### Density of states near the Fermi level, defect formation energy and maximum atomic spin moment across point defects in crystals that contain iron, computed values

The table below lists the density of states near the Fermi level, defect formation energy and maximum atomic spin moment of 6 point defects in crystals that contain iron, all calculated with LDA in the unnamed code.

```
crystal    crystal structure                                                                                              defect  DOS within 0.4 eV of the Fermi level (states/eV per atom)  defect formation energy (eV)  max. spin moment of an atom (μB)
Fe2Co3Ni3              P-4m2                                                                    O interstitial, cell of 33 atoms                                                      1.030                        -0.339                              2.53
Fe3CoNiPt               P3m1                             Co-on-Fe antisite (next to 3 Co, 6 Fe, 3 Ni and 2 Pt), cell of 36 atoms                                                      0.962                        -0.067                              2.53
MnFe               CsCl type                                                                        Fe vacancy, cell of 31 atoms                                                      1.513                         2.063                              1.55
Fe3CoB2                 Fmm2  Fe vacancy (next to 4 B, 3 Co and 8 Fe), +1.6% biaxial strain in the (010) plane, cell of 23 atoms                                                      0.981                         2.439                              1.63
Li2FeNiO4              I-4m2                                                   Fe-on-Li antisite (site 1 of 2), cell of 32 atoms                                                      0.648                         2.505                              2.09
LiFeP                 P4/nmm                                                                         P vacancy, cell of 23 atoms                                                      0.571                         4.684                              1.26
```

A lower defect formation energy is usually found in the crystals with a higher density of states near the Fermi level, although not in every case. The tendency does not hold for the Fe vacancy in MnFe and the O interstitial in Fe2Co3Ni3. The density of states near the Fermi level of the Fe vacancy in MnFe is higher, 1.513 states/eV per atom compared with 1.030 states/eV per atom, but its defect formation energy, 2.063 eV, is higher than that of the O interstitial in Fe2Co3Ni3, -0.339 eV. With nearly equal density of states near the Fermi level (0.962 states/eV per atom and 0.981 states/eV per atom), the Co-on-Fe antisite in Fe3CoNiPt and the Fe vacancy in Fe3CoB2 still end up with quite different values of the defect formation energy, -0.067 eV and 2.439 eV.

We treat the defects as neutral, and the defect energies assume that atoms are exchanged with the pure elements.